Table of density and lattice parameter a for crystals with the bcc structure

This table reports the density and lattice parameter a of 7 crystals with the bcc structure, calculated with BLYP+D3(BJ) using the unnamed plane-wave code.

```
crystal	density (g/cm³)	a (Å)
Ta	17.23	3.27
Mo	10.41	3.13
Nb	9.01	3.25
Fe	8.36	2.81
V	6.87	2.91
Ti	5.19	3.13
Ca	1.80	4.20
```

Within this set, the lattice parameter a does not follow the density in any obvious way. Among these crystals, Ta has the highest density, 17.23 g/cm³, and Ca the lowest density, 1.80 g/cm³.